Calculations with PBEsol in VASP gave the formation energy and lattice parameter c of 17 crystals of space group Ccce. These values are collected in the table. The mean atomic mass comes from the formula alone. No calculation is needed for it.

```
crystal	mean atomic mass (u)	formation energy (eV/atom)	c (Å)
Ag4Au	125.7	0.207	5.343
AuSi4	61.9	0.172	5.637
CuSb4	110.1	0.127	6.447
ZnPb4	178.8	0.089	6.871
AuSb4	136.8	0.082	6.513
AgPb4	187.3	0.055	6.789
Al4Cu	34.3	0.009	5.536
Cd4Pt	128.9	-0.011	6.164
AgSn4	116.5	-0.024	6.451
AuPb4	205.2	-0.026	6.775
CuSn4	107.7	-0.026	6.277
PdPb4	187.0	-0.126	6.568
AuSn4	134.4	-0.127	6.449
NiSn4	106.7	-0.172	6.240
Al4Pt	60.6	-0.370	5.533
La2WO6	62.0	-3.083	5.728
Y2WO6	50.8	-3.103	5.424
```

- Crystals with a higher mean atomic mass mostly have a larger lattice parameter c as well.
- Check Ag4Au and La2WO6 for yourself. Ag4Au has the higher mean atomic mass (125.7 u, against 62.0 u for La2WO6), yet its lattice parameter c (5.343 Å) is smaller than that of La2WO6 (5.728 Å).
- Another counterexample is Cd4Pt compared with CuSb4. Cd4Pt has the higher mean atomic mass (128.9 u vs. 110.1 u). Its lattice parameter c is smaller (6.164 Å vs. 6.447 Å).
- Consider CuSn4 6.277 Å, AgSn4 6.451 Å, AuSn4 6.449 Å. Only one element changes, moving down a group. The lattice parameter c rises at some steps and falls at others.
- Averaged over the 4 crystals that contain lead, the lattice parameter c is 6.751 Å. Averaged over the others, it is 5.980 Å.
- ZnPb4 has the largest lattice parameter c in the table, at 6.871 Å. Ag4Au has the smallest, at 5.343 Å.